### Calculated values of phonon-limited hole mobility at 300 K and band gap for crystals of two elements

We calculate the phonon-limited hole mobility at 300 K and band gap of 12 crystals of two elements with r2SCAN+D3(BJ) in VASP, and the table below gives the results. Mobilities combine HSE06 bands (VASP) with GGA electron–phonon couplings (Quantum ESPRESSO).

```
crystal	hole mobility at 300 K (cm²/(V s))	band gap (eV)
InTe (R3m)	343.46	0.739
PtS2 (P6_3mc)	38.00	1.063
ZnTe (R-3m)	129.71	1.222
AlTe (R-3m)	198.35	1.270
AlSe (R3m)	55.29	1.506
GaS (R-3m)	66.13	1.976
SiSe2 (Ibam)	32.73	2.056
BS (R-3m)	164.41	2.219
BeSe (zinc blende)	267.24	3.093
BeSe (P-3m1)	195.29	3.439
BeSe (wurtzite)	361.23	3.655
BeS (P-3m1)	43.32	4.021
```

- BeSe (wurtzite) has the highest phonon-limited hole mobility at 300 K in the table, 361.23 cm²/(V s), and SiSe2 has the lowest phonon-limited hole mobility at 300 K, 32.73 cm²/(V s).
- The phonon-limited hole mobility at 300 K does not follow the band gap in any clear way in this set.
- The mean phonon-limited hole mobility at 300 K comes to 77.97 cm²/(V s) for the 4 crystals that contain sulfur and to 197.91 cm²/(V s) for the others.